# Crystals of space group P321: density, minimum direct gap and volume per atom

Below are PBEsol results for 12 crystals of space group P321. The calculations were run in VASP 6.6.1 and give the density, minimum direct gap and volume per atom of each crystal.

| crystal | density (g/cm³) | minimum direct gap (eV) | volume per atom (Å³) |
|---|---|---|---|
| CaCO3 | 2.710 | 5.195 | 12.3 |
| CaH12Cl2O6 | 1.810 | 5.066 | 9.6 |
| ZrSiO4 | 2.491 | 4.721 | 20.4 |
| Na2SeO3 | 3.354 | 4.280 | 14.3 |
| CaH12Br2O6 | 2.353 | 4.152 | 10.4 |
| Ba3TaGa3Si2O14 | 5.486 | 3.900 | 14.2 |
| SiGeO4 | 2.711 | 3.877 | 16.8 |
| Ba3NbGa3Si2O14 | 5.042 | 3.631 | 14.2 |
| CaH12I2O6 | 2.724 | 3.306 | 11.7 |
| GeSnO4 | 3.470 | 2.268 | 20.4 |
| SnSiO4 | 2.987 | 2.231 | 19.5 |
| Mg4Ta2O9 | 5.962 | 1.133 | 11.2 |

The density generally decreases with increasing minimum direct gap. This holds for most, though not necessarily all, of the crystals. An example against the trend is Ba3TaGa3Si2O14. Its minimum direct gap of 3.900 eV exceeds the 2.231 eV of SnSiO4. Its density of 5.486 g/cm³ is nonetheless higher than that of SnSiO4, which is 2.987 g/cm³. Ba3TaGa3Si2O14 and SiGeO4 have nearly the same minimum direct gap, at 3.900 eV and 3.877 eV. Their densities differ clearly, at 5.486 g/cm³ and 2.711 g/cm³. Splitting the table helps here. The 4 crystals that contain calcium average 4.430 eV in minimum direct gap, and the rest average 3.255 eV. The series CaH12Cl2O6 5.066 eV, CaH12Br2O6 4.152 eV, CaH12I2O6 3.306 eV differs only in one element, taken from successive rows of one group. Each step down the group lowers the minimum direct gap. Calculations of this kind do not show whether all of these crystals can be made. Some of them exist only on paper.